The table below lists 18 point defects in crystals that contain germanium with their change in volume per atom and distance to the site's neighbours. All of these values come from SevenNet-0 calculations run in SevenNet.

```
crystal     crystal structure                      defect  change in volume (%)  mean distance to neighbours (Å)
Ge3Sn                    P3m1                    11.1% Sb                   0.3                            2.688
CoGe                    P2_13                    12.5% Cu                   1.2                            2.694
Si2GeC                   Cmm2                      25% As                  -0.1                            2.416
SiGeO4                   Pmmm                    16.7% Fe                   1.2                            1.945
Ni3IrSi3Ge                 Pm                    8.33% Sb                   2.3                            2.633
Ti2Si3Ge                   C2  Ga-doped, cell of 36 atoms                   0.0                            2.720
LaCu2Ge2               I4/mmm                      25% Al                   0.1                            2.472
Si5GeN8                  R-3m                     12.5% C                   3.2                            1.897
GeSn4C3                 P-43m                      25% Ga                  -6.1                            2.178
Mg2SiGeO6                  R3  Al-doped, cell of 40 atoms                   1.3                            1.925
Zn2GeSnO6                  R3   N-doped, cell of 40 atoms                   0.3                            2.037
Ge                   P6_3/mmc  Sb-doped, cell of 32 atoms                   1.7                            2.654
PdGe                     Pnma                      25% Si                  -2.9                            2.617
Si3GeO8                  C2/m   F-doped, cell of 36 atoms                   1.2                            1.971
SiGeSn2C4               P-4m2  In-doped, cell of 32 atoms                   0.5                            2.205
Si4GeC3                 P-43m                       25% N                  -4.5                            1.930
SrPd2Ge2               I4/mmm  La-doped, cell of 25 atoms                  -0.9                            3.433
Si9Ge                     R3m  Ga-doped, cell of 40 atoms                   0.4                            2.414
```

Of all the crystals here, La-doped SrPd2Ge2 has the largest distance to the site's neighbours, at 3.433 Å, and Si5GeN8 with 12.5% C has the smallest, at 1.897 Å. Knowing the change in volume per atom of a crystal here doesn't let you guess its distance to the site's neighbours. There is no clear pattern between them. Averaged over the 4 crystals that contain oxygen, the distance to the site's neighbours is 1.970 Å. Over the remaining crystals it is 2.497 Å.